For 10 point defects in crystals that contain chlorine, the maximum gap near the Fermi level and maximum atomic spin moment were calculated with PBE using GPAW. The results are collected in the following table.

| crystal | crystal structure | defect | max. gap near the Fermi level (eV) | max. spin moment of an atom (μB) |
|---|---|---|---|---|
| TiCl3 | – | Hg-doped, sheet, cell of 32 atoms | 1.85 | 0.7 |
| AlCuNCl | P3m1 | 11.1% Zn | 1.88 | 0.1 |
| MnNiCl4 | Cmmm | Li-doped, cell of 24 atoms | 0.20 | 4.1 |
| RbVCl3 | P6_3/mmc | 8.33% S | 0.27 | 2.4 |
| CoIrCl6 | – | Mo-doped, sheet, cell of 32 atoms | 0.67 | 2.1 |
| RbNiCl3 | P6_3/mmc | Rb vacancy, cell of 29 atoms | 1.00 | 1.4 |
| NaLiBrCl | R3m | Se-doped, −1.5% biaxial strain in the (0001) plane, cell of 28 atoms | 3.49 | 0.3 |
| AlCl3 | – | 12.5% Ge, sheet | 3.46 | 0.2 |
| MgZnCl4 | – | 16.7% Cu, sheet | 3.44 | 0.5 |
| CaHCl | P6_3/mmc | Te-doped, cell of 24 atoms | 3.17 | 0.2 |

Se-doped NaLiBrCl shows the largest maximum gap near the Fermi level, 3.49 eV, whereas Li-doped MnNiCl4 shows the smallest, 0.20 eV. There is a general tendency for the maximum atomic spin moment to be smaller in crystals whose maximum gap near the Fermi level is larger. Comparing Se-doped NaLiBrCl with AlCuNCl with 11.1% Zn gives a counterexample. The maximum gap near the Fermi level is larger for Se-doped NaLiBrCl (3.49 eV against 1.88 eV), while the maximum atomic spin moment is larger (0.3 μB against 0.1 μB).